We consider 8 crystals of space group P-3m1 that contain palladium. Their density and mean nearest-neighbour distance, given in the table, are results of SevenNet-0 calculations carried out in SevenNet. It should be kept in mind that the mean atomic mass follows from the formula alone and is not a computed result.

| crystal | density (g/cm³) | mean atomic mass (u) | mean nearest-neighbour distance (Å) |
|---|---|---|---|
| PdPtTe2 | 10.3 | 139.18 | 2.81 |
| CoPd | 10.1 | 82.68 | 2.54 |
| PdPtSe2 | 10.0 | 114.86 | 2.65 |
| CoCuPd | 9.7 | 76.30 | 2.57 |
| PdPtS2 | 9.1 | 91.41 | 2.53 |
| CrPdSb2 | 8.0 | 100.48 | 2.76 |
| Ni3PdSi2 | 7.9 | 56.44 | 2.38 |
| Na2PdC2 | 3.2 | 35.28 | 1.97 |

A higher mean atomic mass is generally accompanied by a higher density in this table. The tendency does not hold in every case. Compare CrPdSb2 and CoPd: the former has the higher mean atomic mass (100.48 u against 82.68 u), but its density is lower (8.0 g/cm³ against 10.1 g/cm³).

Density is the mean atomic mass divided by the volume per atom. For CrPdSb2 the mean atomic mass is larger than for CoPd, but the volume per atom is also larger, 20.983 Å³ against 13.579 Å³, and by enough to make CrPdSb2 the less dense crystal. The highest density in the table belongs to PdPtTe2 (10.3 g/cm³), the lowest to Na2PdC2 (3.2 g/cm³).